Calculated minimum direct gap, density and mean nearest-neighbour distance for crystals that contain sodium

For 6 crystals that contain sodium, the minimum direct gap, density and mean nearest-neighbour distance were calculated with PBEsol+D3(BJ), using VASP. The results are collected in the table that follows.

| crystal | minimum direct gap (eV) | density (g/cm³) | mean nearest-neighbour distance (Å) |
|---|---|---|---|
| NaHS (P2_1/m) | 3.3 | 1.998 | 1.751 |
| CsNaPb2Br6 (P4/mmm) | 1.3 | 4.501 | 3.117 |
| NaHS (Pbcm) | 3.2 | 2.014 | 1.821 |
| NaCl (rock salt) | 5.2 | 2.345 | 2.745 |
| NaHS (R3m) | 3.4 | 1.998 | 1.742 |
| NaAlH4 (I4_1/a) | 4.4 | 1.456 | 1.745 |

Crystals with a larger mean nearest-neighbour distance tend, on the whole, to have a higher density as well. The trend fails for NaAlH4 against NaHS (R3m): NaAlH4 leads in mean nearest-neighbour distance (1.745 Å against 1.742 Å), but its density is lower (1.456 g/cm³ against 1.998 g/cm³). Of all the entries, CsNaPb2Br6 shows the highest density and NaAlH4 the lowest: 4.501 g/cm³ against 1.456 g/cm³.